Crystals that contain arsenic, with calculated mean nearest-neighbour distance, band gap, elastic constant C44 and density

Listed below are 8 crystals that contain arsenic together with their mean nearest-neighbour distance, band gap, elastic constant C44 and density. The values come from PBEsol calculations performed in Quantum ESPRESSO.

| crystal | structure | mean nearest-neighbour distance (Å) | band gap (eV) | C44 (GPa) | density (g/cm³) |
|---|---|---|---|---|---|
| B2BiAs | P-4m2 | 2.1695 | 0.20 | 100.4 | 7.604 |
| Ca2MgAsN | P4/mmm | 2.4156 | 0.00 | 63.8 | 3.412 |
| Al2InAs2P | I-4m2 | 2.4550 | 1.16 | 46.3 | 4.101 |
| SrCa2AsN | P4/mmm | 2.5890 | 0.23 | 40.5 | 3.799 |
| Ca4SbAsO | I4mm | 2.5981 | 1.04 | 33.5 | 3.743 |
| Al4Bi3As | P-4m2 | 2.6551 | 0.00 | 31.6 | 5.702 |
| AlHgAsSe | R3m | 2.4628 | 0.19 | 23.0 | 6.226 |
| InAsO3 | R3m | 1.8678 | 2.56 | 15.1 | 5.059 |

Within this table, knowing the band gap of a crystal gives little indication of its elastic constant C44. Of all entries, B2BiAs shows the highest elastic constant C44 (100.4 GPa). At the other end stands InAsO3, with 15.1 GPa.

With PBEsol, calculated band gaps usually fall below the measured values. These results do not indicate whether every crystal listed can be made. Some of them exist only on paper.